**Table of change in volume per atom, substitution energy and distance to the site's neighbours for point defects in crystals that contain silicon**

Here are 11 point defects in crystals that contain silicon with their change in volume per atom, substitution energy and distance to the site's neighbours. The values come from MACE-MPA-0 calculations run in MACE 0.3.16.

| crystal | crystal structure | defect | change in volume (%) | substitution energy (eV) | mean distance to neighbours (Å) |
|---|---|---|---|---|---|
| Si4Ge5Sn | Cm | B-doped, cell of 30 atoms | −2.85 | 1.08 | 2.14 |
| Si3Sn | R3m | B-doped, cell of 28 atoms | −3.42 | 1.07 | 2.18 |
| Ag2HgSiSe2S2 | C2 | As-doped, cell of 32 atoms | −0.28 | 0.92 | 2.35 |
| SiGe6 | Cm | Ga-doped, cell of 28 atoms | 0.04 | 0.14 | 2.44 |
| GaNi6Si | P4/mmm | Cu-doped, cell of 32 atoms | 0.22 | 0.26 | 2.55 |
| SiGe | P6_3mc | Bi-doped, cell of 32 atoms | 1.78 | 1.22 | 2.65 |
| PdPtSi2 | Pmc2_1 | As-doped, cell of 32 atoms | 0.91 | 0.66 | 2.67 |
| HfPdSi | Pnma | Ge-doped, cell of 24 atoms | 0.58 | 0.39 | 2.70 |
| ZrHf2TiSi4 | Pm | As-doped, cell of 32 atoms | 0.44 | 0.25 | 2.71 |
| ZrCuSi2 | P4/nmm | Ga-doped, cell of 32 atoms | 0.32 | 0.39 | 2.74 |
| Ba3Si4 | P4_2/mnm | Cs-doped, cell of 28 atoms | 3.14 | 1.26 | 3.60 |

The largest change in volume per atom belongs to Cs-doped Ba3Si4 (3.14 %), the smallest to B-doped Si3Sn (−3.42 %). Change in volume per atom and distance to the site's neighbours tend to move together here. The crystals with a larger change in volume per atom mostly show a larger distance to the site's neighbours. This does not hold for Bi-doped SiGe and Ga-doped ZrCuSi2, though: the change in volume per atom of Bi-doped SiGe is larger (1.78 % compared with 0.32 %), yet its distance to the site's neighbours is smaller than that of Ga-doped ZrCuSi2 (2.65 Å compared with 2.74 Å).